Band gaps of crystals that contain oxygen

Using Quantum ESPRESSO at the r2SCAN level, we obtained the band gaps of 8 crystals that contain oxygen, as listed below. Each structure had been relaxed with PBEsol before the present calculations. The column of mean atomic masses follows from the composition alone and required no calculation.

| crystal | band gap (eV) | mean atomic mass (u) |
|---|---|---|
| KLaTi2O6 (P4/mmm) | 2.381 | 37 |
| K2HgO2 (I4/mmm) | 2.464 | 62 |
| BaZrO3 (cubic perovskite) | 3.797 | 55 |
| HfTiNb2O8 (Cmm2) | 0.000 | 45 |
| HfTiO4 (P4/nbm) | 3.515 | 48 |
| Li2La2Ti3O10 (I4/mmm) | 2.631 | 35 |
| MgZnCd2O4 (P3m1) | 0.468 | 47 |
| ZrO2 (rutile) | 4.208 | 41 |

Among the crystals listed, the largest band gap is found for ZrO2, at 4.208 eV, while HfTiNb2O8 has the smallest, at 0.000 eV. No clear relation between mean atomic mass and band gap is apparent in this table.